Band gap, volume per atom and formation energy for a set of crystals that contain sulfur

The band gap, volume per atom and formation energy given here for 10 crystals that contain sulfur were calculated, with PBEsol as the method and VASP 6.6.1 as the code. Keep in mind that the mean atomic mass comes from the formula alone, not from the calculations. The calculations do not establish that all of these crystals can be made, and a few of them exist only on paper.

```
crystal             band gap (eV)  volume per atom (Å³)  formation energy (eV/atom)  mean atomic mass (u)
Si2GeSnS8 (Pmmm)             0.00                 19.24                     -0.2427                    42
NiGeS2 (P-3m1)               0.00                 15.26                     -0.2362                    49
SiGeSn2S8 (Pmmm)             0.00                 20.96                     -0.1877                    50
Zn3CdS2O2 (Amm2)             0.85                 17.12                     -1.0026                    51
YInMoGeS8 (I-4m2)            0.00                 23.88                     -0.5794                    52
Mg2Zn4Te3S3 (P3m1)           0.63                 24.76                     -0.7472                    66
KInTeS (Pmm2)                0.00                 36.06                     -0.6664                    78
ZnSnPbS3 (I4mm)              0.00                 22.59                     -0.4652                    81
Sn2TeS (P4/mmm)              0.00                 27.74                     -0.2800                    99
CdPb2Se2S (Immm)             0.24                 25.63                     -0.5098                   119
```

The highest formation energy belongs to SiGeSn2S8, at -0.1877 eV/atom. The lowest belongs to Zn3CdS2O2, at -1.0026 eV/atom. In most cases, the crystal with the higher formation energy has the smaller band gap. Compare CdPb2Se2S and KInTeS: CdPb2Se2S has a higher formation energy, -0.5098 eV/atom against -0.6664 eV/atom, and still its band gap of 0.24 eV is larger than the 0.00 eV of KInTeS. The mean formation energy is -0.7383 eV/atom among the 3 crystals that contain zinc and -0.3860 eV/atom among all others.